Table of maximum gap near the Fermi level and distance to the site's neighbours for point defects in crystals that contain carbon

The table below lists the maximum gap near the Fermi level and distance to the site's neighbours of 10 point defects in crystals that contain carbon. All values were calculated with PBE in VASP.

| crystal | crystal structure | defect | max. gap near the Fermi level (eV) | mean distance to neighbours (Å) |
|---|---|---|---|---|
| CdCO3 | R-3c | 16.7% Ga | 2.49 | 2.09 |
| Si5SnC6 | P3m1 | 5.56% P | 0.88 | 2.22 |
| SiC | wurtzite | B-doped, cell of 36 atoms | 1.99 | 1.95 |
| LiC | Immm | 12.5% Mg, −1.5% biaxial strain in the (100) plane | 3.05 | 2.17 |
| Si4SnC5 | P3m1 | 5% B | 1.05 | 1.97 |
| C | diamond | B-doped, cell of 54 atoms | 3.88 | 1.59 |
| Si3GeC4 | P3m1 | As-doped, cell of 32 atoms | 0.30 | 2.26 |
| NaYC2O6 | C2 | B-doped, cell of 30 atoms | 4.46 | 1.37 |
| HfSiC2 | R3m | Ga-doped, +2.25% biaxial strain in the (0001) plane, cell of 28 atoms | 1.38 | 2.19 |
| GeC | zinc blende | P-doped, cell of 32 atoms | 1.05 | 2.29 |

Crystals with a larger maximum gap near the Fermi level mostly have a smaller distance to the site's neighbours, though this is a tendency and not a strict rule. LiC with 12.5% Mg and B-doped SiC go against this trend. LiC with 12.5% Mg has the larger maximum gap near the Fermi level of the two (3.05 eV against 1.99 eV), yet its distance to the site's neighbours (2.17 Å) is larger than that of B-doped SiC (1.95 Å).